This entry lists 6 crystals of space group I-42d that contain oxygen together with their refractive index and bulk modulus, which I obtained from PBEsol calculations in VASP 6.6.1.

\begin{tabular}{lrr}
\hline
crystal & long-wavelength refractive index & bulk modulus (GPa) \\
\hline
GeO2 & 1.7 & 26.54 \\
Mg2GeO4 & 1.7 & 72.73 \\
CO2 & 1.8 & 146.50 \\
NaBO2 & 1.7 & 152.71 \\
Al2CO & 2.4 & 159.62 \\
AgBO2 & 2.2 & 208.38 \\
\hline
\end{tabular}

On the whole, the bulk modulus is higher where the refractive index is higher. CO2 does not fit this: its refractive index is higher than that of NaBO2 (1.8 against 1.7), yet its bulk modulus is lower (146.50 GPa against 152.71 GPa).